# Crystals that contain antimony: effective electron mass, maximum zone-centre phonon frequency without LO shift and minimum direct gap

Here we look at 6 crystals that contain antimony. For each of them the table gives the effective electron mass, maximum zone-centre phonon frequency without LO shift and minimum direct gap, calculated with r2SCAN+D3(BJ) in the unnamed code.

| crystal | electron mass (mₑ) | max. phonon at Γ, no LO shift (cm⁻¹) | minimum direct gap (eV) |
|---|---|---|---|
| LuSbO4 (I4_1/a) | 0.372 | 747.4 | 3.091 |
| BSbO4 (I4_1/amd) | 0.303 | 983.6 | 2.541 |
| MgSb2O6 (C2/m) | 0.318 | 822.1 | 2.158 |
| InSbSe3 (R3m) | 0.193 | 211.2 | 0.768 |
| BiSbTe3 (P2/m) | 0.121 | 161.8 | 0.486 |
| Sb2Te3 (R-3m) | 0.112 | 173.5 | 0.306 |

- The maximum zone-centre phonon frequency without LO shift of BSbO4, 983.6 cm⁻¹, is the highest in the table, while that of BiSbTe3, 161.8 cm⁻¹, is the lowest.
- If we compare the maximum zone-centre phonon frequency without LO shift with the minimum direct gap, we see a general tendency for a higher maximum zone-centre phonon frequency without LO shift to come with a larger minimum direct gap.
- BSbO4 and LuSbO4 are one example that goes against this tendency. BSbO4 has the higher maximum zone-centre phonon frequency without LO shift (983.6 cm⁻¹ against 747.4 cm⁻¹), but its minimum direct gap is smaller: 2.541 eV against 3.091 eV.
- The 3 crystals that contain oxygen have a mean maximum zone-centre phonon frequency without LO shift of 851.0 cm⁻¹, while the others average 182.2 cm⁻¹.